This table gives 7 films that contain oxygen and their mean nearest-neighbour distance and surface energy. All values come from MACE-MPA-0 calculations run in MACE 0.3.16.

```json
[
  {"crystal": "Ba2RuO4(001)", "crystal structure": "I4/mmm", "film": "6.8 Å", "mean nearest-neighbour distance (Å)": 2.25, "surface energy (J/m²)": 0.3},
  {"crystal": "Li2MgZrO4(100)", "crystal structure": "I-4m2", "film": "6.3 Å", "mean nearest-neighbour distance (Å)": 2.06, "surface energy (J/m²)": 0.8},
  {"crystal": "BaO(110)", "crystal structure": "rock salt", "film": "5.9 Å", "mean nearest-neighbour distance (Å)": 2.69, "surface energy (J/m²)": 0.9},
  {"crystal": "SrRuO3(001)", "crystal structure": "Pnma", "film": "5.5 Å", "mean nearest-neighbour distance (Å)": 2.04, "surface energy (J/m²)": 1.1},
  {"crystal": "MgZnO2(11-20)", "crystal structure": "R3m", "film": "4.9 Å", "mean nearest-neighbour distance (Å)": 1.92, "surface energy (J/m²)": 1.2},
  {"crystal": "HfSnO4(100)", "crystal structure": "Cmmm", "film": "3.4 Å", "mean nearest-neighbour distance (Å)": 2.05, "surface energy (J/m²)": 1.3},
  {"crystal": "Y2HfSiO7(010)", "crystal structure": "Cm", "film": "4.6 Å", "mean nearest-neighbour distance (Å)": 1.87, "surface energy (J/m²)": 1.4}
]
```

The surface energy of Y2HfSiO7(010) is 1.4 J/m². This is the highest value in the table. The surface energy of Ba2RuO4(001) is the lowest, at 0.3 J/m². Most crystals with a higher surface energy show a smaller mean nearest-neighbour distance. BaO(110) goes against this tendency when set beside Ba2RuO4(001). Its surface energy is higher (0.9 J/m² against 0.3 J/m²). Its mean nearest-neighbour distance is larger (2.69 Å against 2.25 Å).